What follows is a table of elastic constant C11, bulk modulus and minimum optical phonon frequency for 12 crystals of two elements, computed with PET-OMat-S in UPET.

```
crystal    structure  C11 (GPa)  bulk modulus (GPa)  min. optical phonon at Γ (cm⁻¹)
Co7Pd3          P3m1     301.32               179.5                            41.33
Ta2Nb          P-3m1     218.06               179.3                            84.72
Ni7Sb          Fm-3m     232.88               177.7                            98.39
PdO         P4_2/mmc     212.92               157.6                           159.39
Mn3Fe13       P4/mmm     224.86               150.5                           154.55
Ta2Ga3          P4/m     216.19               135.8                            91.07
FeCo3          P-3m1     238.64               133.3                            84.44
Al3Rh          P-6m2     152.16               103.1                            84.55
ZrZn2    cubic Laves     176.50               100.6                           101.33
MgAl4           R-3m      92.84                64.4                            92.81
LiAg2          P-3m1      98.08                56.6                            52.58
La4Se3          R-3m      77.71                48.5                            46.71
```

Of the crystals in the table, PdO has the highest minimum optical phonon frequency (159.39 cm⁻¹) and Co7Pd3 the lowest minimum optical phonon frequency (41.33 cm⁻¹). In this table the minimum optical phonon frequency and the bulk modulus show no clear relation to each other. With a minimum optical phonon frequency of 91.07 cm⁻¹, Ta2Ga3 is very close to MgAl4 at 92.81 cm⁻¹. Even so, the bulk modulus of Ta2Ga3 is 135.8 GPa, clearly apart from the 64.4 GPa of MgAl4.